## Calculated band gaps of crystals of space group Imm2 that contain phosphorus

Calculations with r2SCAN in VASP 6.6.1 provided the band gaps of the 14 crystals of space group Imm2 that contain phosphorus in the table. Structural relaxation was carried out beforehand with PBEsol. The mean atomic mass is not a calculated result but follows directly from the chemical formula.

| crystal | band gap (eV) | mean atomic mass (u) |
|---|---|---|
| Al3SbP2 | 0.951 | 44 |
| Al3SbAsP | 1.391 | 51 |
| Al4InAs2P3 | 1.625 | 47 |
| Al6InAs2P5 | 1.516 | 42 |
| In3Sb2P | 0.194 | 103 |
| In5SbAs2P2 | 0.230 | 91 |
| AlIn2SbP2 | 0.746 | 73 |
| Nb2P2SeS | 0.000 | 60 |
| GaIn4P5 | 1.226 | 68 |
| Ga3AsP2 | 1.710 | 58 |
| Al2GaAsP2 | 1.754 | 43 |
| Al5SbAs2P2 | 1.230 | 47 |
| AlIn4AsP4 | 1.285 | 69 |
| In3AsP2 | 0.746 | 80 |

With 1.754 eV, the band gap of Al2GaAsP2 is the largest in the set. With 0.000 eV, that of Nb2P2SeS is the smallest. Crystals with a higher mean atomic mass tend to have a smaller band gap, although not without exception.

Compared with Al3SbP2, Ga3AsP2 has a higher mean atomic mass (58 u against 44 u) and nevertheless a larger band gap (1.710 eV against 0.951 eV). The same deviation occurs for In3AsP2 relative to Nb2P2SeS. The higher mean atomic mass belongs to In3AsP2 (80 u vs. 60 u), but its band gap is larger (0.746 eV vs. 0.000 eV). The mean band gap is 1.563 eV over the 3 entries that contain gallium and 0.901 eV over all other entries.